Table of density of states near the Fermi level and substitution energy for bromine-doped crystals that contain selenium

For 7 bromine-doped crystals that contain selenium, the table gives the density of states near the Fermi level and substitution energy, all calculated in the unnamed code at the PBEsol level.

| crystal | crystal structure | defect | DOS within 0.4 eV of the Fermi level (states/eV per atom) | substitution energy (eV) |
|---|---|---|---|---|
| Fe2SeO | Cmmm | Br-doped, cell of 32 atoms | 0.94 | 3.62 |
| Ni3Se4 | C2/m | Br-doped, cell of 28 atoms | 0.62 | 0.30 |
| Nb3Se4 | P6_3/m | Br-doped, cell of 42 atoms | 0.39 | 1.02 |
| Ir3Te4Se4 | P-1 | Br-doped, cell of 33 atoms | 0.37 | 0.27 |
| ScInSe2 | R3m | Br-doped, cell of 28 atoms | 0.31 | -0.10 |
| CdSe | rock salt | Br-doped, cell of 32 atoms | 0.08 | -0.87 |
| Cd4SeS3 | R-3m | Br-doped, cell of 32 atoms | 0.06 | -0.31 |

At 0.94 states/eV per atom, the density of states near the Fermi level of Br-doped Fe2SeO is the highest density of states near the Fermi level here. The lowest density of states near the Fermi level is that of Br-doped Cd4SeS3, at 0.06 states/eV per atom. The density of states near the Fermi level and the substitution energy mostly move together, so a higher density of states near the Fermi level usually means a higher substitution energy. Br-doped Ni3Se4 doesn't follow this tendency: its density of states near the Fermi level is higher than that of Br-doped Nb3Se4 (0.62 states/eV per atom against 0.39 states/eV per atom), yet its substitution energy is lower (0.30 eV against 1.02 eV).

The defect energies are for neutral defects, with atoms taken from or given to the pure elements.